Calculated gap between filled and empty levels and pair interaction energy of point defects in crystals that contain sulfur

For each of 6 point defects in crystals that contain sulfur, the table shows the gap between filled and empty levels and pair interaction energy. These figures were computed with PBEsol, using the unnamed plane-wave code.

```
crystal     crystal structure                                      defect  gap between filled and empty levels (eV)  pair interaction energy, negative for attraction (eV)
PtS                    P4_2/m    far pair of Sb dopants, cell of 32 atoms                                      0.00                                                    0.6
Li3NbS4                 P-43m    far pair of Cu dopants, cell of 32 atoms                                      2.03                                                    0.1
Zn2Cd2SeS3                R3m  close pair of Mg dopants, cell of 48 atoms                                      0.57                                                    0.0
In2SeS2                I4_1md    far pair of Po dopants, cell of 40 atoms                                      1.32                                                    0.0
ZnS                  wurtzite  middle pair of B dopants, cell of 36 atoms                                      0.00                                                   -0.3
NbTl3S4                 I-43m  close pair of Hg dopants, cell of 32 atoms                                      1.35                                                   -0.8
```

PtS (far pair of Sb dopants) has the highest pair interaction energy in the table, 0.6 eV. The lowest pair interaction energy belongs to NbTl3S4 (close pair of Hg dopants), at -0.8 eV. Between the pair interaction energy and the gap between filled and empty levels, this table shows no clear connection.